The table lists the band gap and formation energy of 16 crystals that contain selenium, calculated with PBEsol in VASP 6.6.1.

```
crystal	band gap (eV)	formation energy (eV/atom)
MgCdSe2 (Cm)	1.43	-0.885
Mg4TeSe2S (P3m1)	1.37	-1.143
CsPt2Se3 (R-3m)	1.00	-0.653
LiCrSeS (Cm)	0.78	-0.916
NaNbSe3 (R3c)	0.53	-0.708
Be2Cd4Te3Se3 (P3m1)	0.30	-0.388
Ta3VSe16I2 (F222)	0.26	-0.542
Sr2TiNbSe6 (P-3m1)	0.00	-1.310
ZnHg3Te3Se (P4/mmm)	0.00	-0.071
Zn4PbSe2S3 (I4mm)	0.00	-0.437
MnHgSeS (P3m1)	0.00	-0.222
PtGe3TeSe3 (P4/mmm)	0.00	-0.132
Cu2PSe (R-3m)	0.00	0.038
HgGeTeSe (P4/mmm)	0.00	-0.082
CdHg2Te2Se (P3m1)	0.00	-0.227
CdCuSeS (R3m)	0.00	-0.235
```

Crystals with a larger band gap tend to have a lower formation energy, though not without exception. One exception is Be2Cd4Te3Se3 compared with Sr2TiNbSe6. Its band gap of 0.30 eV exceeds the 0.00 eV of Sr2TiNbSe6, while its formation energy of -0.388 eV/atom is higher than the -1.310 eV/atom of Sr2TiNbSe6. The largest and smallest values of formation energy are found for Cu2PSe (0.038 eV/atom) and Sr2TiNbSe6 (-1.310 eV/atom) respectively.